I ran PET-OMat-S calculations in UPET 0.3.1 for 12 crystals of four elements, and the table gives the resulting longitudinal speed of sound and bulk modulus.

```
crystal     structure  longitudinal speed of sound (km/s)  bulk modulus (GPa)
ZrHf4CN4          R3m                                5.98                 240
NbMoSiC          P3m1                                6.94                 218
Nd2AlFeO6       Fm-3m                                7.07                 202
Co3IrSi3Ge         R3                                5.87                 201
Sc2AlGa2N5        R3m                                8.03                 200
Cr2Co2SiGe      P-6m2                                6.19                 193
CoNiRu2Si8       P2/m                                6.17                 157
MnFe2Ni8Pd       P4mm                                5.42                 143
Al4NiCu2Rh       Pmm2                                5.76                 142
In2CdSnP4       I-42m                                4.63                  57
Na4WMoO8        F-43m                                4.62                  52
GaIn6As6P         R3m                                4.09                  50
```

In terms of bulk modulus, ZrHf4CN4 was at the top with 240 GPa and GaIn6As6P at the bottom with 50 GPa. Crystals with a higher bulk modulus mostly had a higher longitudinal speed of sound as well. This did not hold for ZrHf4CN4 compared with Sc2AlGa2N5. With a higher bulk modulus of 240 GPa against 200 GPa, ZrHf4CN4 still had a lower longitudinal speed of sound, 5.98 km/s against 8.03 km/s. Another exception was Co3IrSi3Ge. Its bulk modulus of 201 GPa was higher than the 193 GPa of Cr2Co2SiGe, but its longitudinal speed of sound, 5.87 km/s, was lower than the 6.19 km/s of Cr2Co2SiGe. With almost equal bulk modulus, 201 GPa for Co3IrSi3Ge and 200 GPa for Sc2AlGa2N5, the two still differed clearly in longitudinal speed of sound, 5.87 km/s against 8.03 km/s.

The calculations did not establish that every crystal here can be made. Several are known only on paper.